The following table covers 7 crystals of space group P2_1/c that contain selenium. Their lattice parameter b and formation energy are not measured values but results of SevenNet-l3i5 calculations that I carried out with SevenNet 0.13.0.

| crystal | b (Å) | formation energy (eV/atom) |
|---|---|---|
| HfSe2O6 | 8.917 | −1.7195 |
| GeSe2O6 | 8.317 | −1.0056 |
| SnSe2O6 | 8.744 | −1.0385 |
| Na2ZnSe2 | 7.448 | −0.9448 |
| TiSe2O6 | 8.501 | −1.5188 |
| FeAsSe | 5.872 | −0.3568 |
| CoAuSe4 | 6.113 | −0.1142 |

Of the crystals in the table, HfSe2O6 has the largest lattice parameter b (8.917 Å) and FeAsSe the smallest (5.872 Å). As a tendency, the lattice parameter b and the formation energy run in opposite directions: the crystals whose lattice parameter b is larger mostly have a formation energy that is lower. SnSe2O6 does not fit this tendency: its lattice parameter b is larger than that of TiSe2O6 (8.744 Å against 8.501 Å), yet its formation energy is higher (−1.0385 eV/atom against −1.5188 eV/atom). The mean lattice parameter b is 8.620 Å for the 4 crystals that contain oxygen and 6.478 Å for the others.